**Crystals of space group R3 that contain oxygen: formation energy, lattice parameter a and effective electron mass**

Each of the 6 crystals of space group R3 that contain oxygen below appears with its formation energy, lattice parameter a and effective electron mass, computed with PBE+D3(BJ) in SIESTA.

```
crystal     formation energy (eV/atom)  a (Å)  electron mass (mₑ)
MgZnGe2O6                        −1.86  5.039               0.256
Al2GaInO6                        −2.37  5.074               0.282
Cd2SiGeO6                        −1.75  5.070               0.221
Mg2SiGeO6                        −2.46  4.908               0.391
MgZnSiGeO6                       −2.17  4.916               0.320
ZnCdSiGeO6                       −1.81  5.009               0.242
```

Across the table, effective electron mass and formation energy tend to move in opposite directions: where the effective electron mass is larger, the formation energy is mostly lower. One case against the tendency: MgZnSiGeO6, with a larger effective electron mass than Al2GaInO6 (0.320 mₑ against 0.282 mₑ), has a formation energy of −2.17 eV/atom, which is higher than the −2.37 eV/atom of Al2GaInO6. The formation energy ranges from −2.46 eV/atom for Mg2SiGeO6 to −1.75 eV/atom for Cd2SiGeO6.

Whether every crystal listed here can actually be made is not something these calculations reveal, and some are known only on paper.